Each row gives effective hole mass and band gap for one of 7 crystals that contain gallium. The numbers were calculated with rVV10, using VASP.

```
crystal     structure  hole mass (mₑ)  band gap (eV)
AlGaIn2O6       P-6m2           2.027            1.4
AlGaS2Br2        Pmm2           0.651            1.3
AlGaBN3         P-3m1           0.513            1.4
GaB3P2N2         Pmm2           0.419            0.6
Al2GaIn2N5        R3m           0.332            0.6
GaB2P3           Imm2           0.288            0.6
AlGa3P4            Cm           0.219            1.5
```

- The largest effective hole mass in the table belongs to AlGaIn2O6, at 2.027 mₑ. The smallest belongs to AlGa3P4, at 0.219 mₑ.
- Sorting by effective hole mass does not bring any clear order into the band gap.
- Averaged over the 3 crystals that contain phosphorus, the effective hole mass is 0.309 mₑ. For the rest it is 0.881 mₑ.